The maximum atomic spin moment and gap between filled and empty levels shown here were calculated for 12 point defects in crystals that contain silicon with the unnamed plane-wave code at the HSEsol level. Structure relaxation had been done beforehand with PBEsol.

| crystal | crystal structure | defect | max. spin moment of an atom (μB) | gap between filled and empty levels (eV) |
|---|---|---|---|---|
| SiO2 | rutile | 3.12% N, +1% biaxial strain in the (001) plane | 0.597 | 2.84 |
| Mg2SiO4 | P-3m1 | N-doped, cell of 42 atoms | 0.533 | 2.75 |
| K2SiF6 | Fm-3m | F vacancy, cell of 35 atoms | 0.094 | 2.74 |
| ThHfSi2O8 | I-4m2 | P-doped, cell of 36 atoms | 0.280 | 1.85 |
| Ba3SiO5 | I4/mcm | Sb-doped, cell of 36 atoms | 0.246 | 1.79 |
| LuScSi2O7 | C2 | Sb-doped, cell of 44 atoms | 0.227 | 1.49 |
| SiGe5N8 | Cc | Ge vacancy (site 3 of 5), cell of 27 atoms | 0.674 | 1.08 |
| TiNi4SiO8 | F-43m | Bi-doped, cell of 28 atoms | 1.698 | 0.35 |
| SiGeSn2O8 | P2/m | Sn vacancy, cell of 47 atoms | 0.702 | 0.29 |
| Mg4Si2GeSnN8 | P1 | Mg vacancy (site 2 of 4), cell of 31 atoms | 0.463 | 0.25 |
| Si3CO8 | C2 | In-doped, cell of 48 atoms | 0.341 | 0.22 |
| Li4Cd2SiGeO8 | Pm | Li vacancy (site 1 of 2), cell of 31 atoms | 0.382 | 0.16 |

Compared crystal by crystal, maximum atomic spin moment and gap between filled and empty levels follow no recognizable pattern. Splitting the table by whether the crystals contain germanium gives a mean gap between filled and empty levels of 0.45 eV for those 4 and 1.75 eV for the others. No crystal in the table exceeds the gap between filled and empty levels of SiO2 with 3.12% N, 2.84 eV, and none falls below that of the Li vacancy in Li4Cd2SiGeO8, 0.16 eV.